Computed values for crystals of space group I4/mcm: basal-plane product of resistivity and mean free path and lattice parameter c

Using the unnamed code with r2SCAN, the basal-plane product of resistivity and mean free path and lattice parameter c were calculated for 18 crystals of space group I4/mcm, and the results are gathered in the table.

\begin{tabular}{lrr}
\hline
crystal & basal-plane product of resistivity and mean free path (×10⁻¹⁶ Ω m²) & c (Å) \\
\hline
Na2Li & 15.04 & 6.274 \\
Na2In & 32.98 & 5.958 \\
In2Ir & 8.58 & 5.809 \\
Zr2Ir & 15.49 & 5.778 \\
Na2Au & 24.73 & 5.623 \\
Sc2Co & 10.46 & 5.620 \\
Zr2Ga & 14.99 & 5.449 \\
CoSn2 & 12.19 & 5.428 \\
In2Cu & 8.52 & 5.348 \\
Zr2Si & 28.22 & 5.299 \\
Hf2Ge & 30.07 & 5.275 \\
Zr2Ni & 13.33 & 5.240 \\
Hf2Ni & 34.79 & 5.231 \\
Hf2Si & 31.57 & 5.175 \\
Ta2Si & 18.25 & 5.044 \\
Ta2Co & 12.11 & 4.964 \\
Na2Zn & 25.62 & 4.933 \\
CuIr2 & 13.32 & 4.320 \\
\hline
\end{tabular}

No obvious connection between the basal-plane product of resistivity and mean free path and the lattice parameter c emerges from these values.